For 8 crystals of space group R-3 that contain oxygen, band gaps were calculated with HSE06@PBE using GPAW. The results are given below. The geometries are those obtained from an earlier relaxation with PBE. The mean atomic mass is not a calculated result. It follows directly from the chemical formula.

| crystal | band gap (eV) | mean atomic mass (u) |
|---|---|---|
| NaNbO3 | 6.0 | 32.8 |
| Li2TaNbO6 | 4.7 | 38.4 |
| LiSbO3 | 4.5 | 35.3 |
| NaSbO3 | 4.3 | 38.5 |
| KSbO3 | 4.2 | 41.8 |
| TaCd2BiO6 | 3.1 | 71.1 |
| In2O3 | 2.5 | 55.5 |
| KBiO3 | 2.4 | 59.2 |

Of all entries, NaNbO3 has the largest band gap, 6.0 eV, and KBiO3 the smallest, 2.4 eV. Crystals with a larger band gap mostly have a lower mean atomic mass. Compare Li2TaNbO6 (band gap 4.7 eV, mean atomic mass 38.4 u) with LiSbO3 (band gap 4.5 eV, mean atomic mass 35.3 u). Here the crystal with the larger band gap has the higher mean atomic mass.